Below you find the minimum direct gaps for 9 crystals that contain yttrium. The numbers are calculated values. We used B3LYP in VASP 6.6.1. The crystal structures were relaxed beforehand with a different method, PBEsol. The column for mean atomic mass needs no calculation. The formula gives it directly.

| crystal | mean atomic mass (u) | minimum direct gap (eV) |
|---|---|---|
| YScAl2O6 (P-3m1) | 28.4 | 6.48 |
| YH3O3 (P6_3) | 20.0 | 6.30 |
| La2YScO6 (Amm2) | 50.8 | 5.58 |
| Y2SO2 (P-3m1) | 48.4 | 4.98 |
| La2YAlO6 (Amm2) | 49.0 | 4.97 |
| YAl3N4 (Cm) | 28.2 | 4.84 |
| YCuO2 (R-3m) | 46.1 | 4.72 |
| YVO4 (I4_1/a) | 34.0 | 4.55 |
| Y2ScAlO6 (P4/mmm) | 34.6 | 4.38 |

In this table, the mean atomic mass and the minimum direct gap show no clear relation.

Keep in mind that these calculations do not show whether every crystal here can be made. Some of them exist only on paper.